This table holds substitution energy and distance to the site's neighbours of 10 point defects in crystals that contain germanium. None of it is measured. I calculated everything with PBE in CP2K 2026.2.

```
crystal   crystal structure                                                                defect  substitution energy (eV)  mean distance to neighbours (Å)
Hf3Ge2               P4/mbm                                            Sn-doped, cell of 30 atoms                     1.359                           2.8868
Si3Ge5                 P3m1                                            Sb-doped, cell of 32 atoms                     0.863                           2.6369
ZrPtGe         half-Heusler                                            Ti-doped, cell of 24 atoms                     0.553                           2.6156
SiGe2C                P-4m2                                            Ga-doped, cell of 32 atoms                     0.451                           2.3811
SiGe                  P-6m2                                            Ga-doped, cell of 32 atoms                     0.228                           2.4217
Si2Ge                 P-3m1  Ga-doped, −1.2% biaxial strain in the (0001) plane, cell of 54 atoms                     0.208                           2.3889
GeSe2                     –                                     Sb-doped, sheet, cell of 36 atoms                     0.046                           2.7273
SiGe4Sn3               P3m1                                            In-doped, cell of 32 atoms                    -0.143                           2.6830
Ge3As4                I-43d                                            Al-doped, cell of 28 atoms                    -0.408                           2.5149
Si4Ge3C                Amm2                                             P-doped, cell of 32 atoms                    -2.697                           2.5070
```

Sn-doped Hf3Ge2 has the largest distance to the site's neighbours in the table, 2.8868 Å. Ga-doped SiGe2C has the smallest, 2.3811 Å. In this table the substitution energy does not follow the distance to the site's neighbours in any clear way. Averaged over the 6 crystals that contain silicon, the distance to the site's neighbours is 2.5031 Å. For the others it is 2.6862 Å. Al-doped Ge3As4 and P-doped Si4Ge3C have nearly the same distance to the site's neighbours, 2.5149 Å and 2.5070 Å, but clearly different substitution energies: -0.408 eV and -2.697 eV. The defects are neutral, and their energies are for atoms exchanged with the pure elements.